Using VASP 6.6.1 with HSE06, we calculated the band gap and maximum atomic spin moment of 11 sheets that contain nickel. The table summarizes the values. Structural relaxation was done in advance with PBEsol, and these calculations start from the relaxed structures.

| crystal | band gap (eV) | max. spin moment of an atom (μB) |
|---|---|---|
| CrNiBr6 | 0.0 | 3.039 |
| NiI2 | 2.3 | 1.463 |
| NiBrCl | 3.4 | 1.589 |
| NiIBr | 2.3 | 1.515 |
| VNi3Te8 | 0.0 | 1.929 |
| CdNi2Cl6 | 4.3 | 1.630 |
| MnNi2Cl6 | 3.7 | 4.538 |
| CdNi2Br6 | 3.5 | 1.578 |
| NiBr2 | 3.3 | 1.568 |
| NiCl2O8 | 5.5 | 1.757 |
| NiCl2 | 4.1 | 1.616 |

The maximum atomic spin moment ranges from 1.463 μB for NiI2 to 4.538 μB for MnNi2Cl6. No consistent pattern links the maximum atomic spin moment to the band gap here.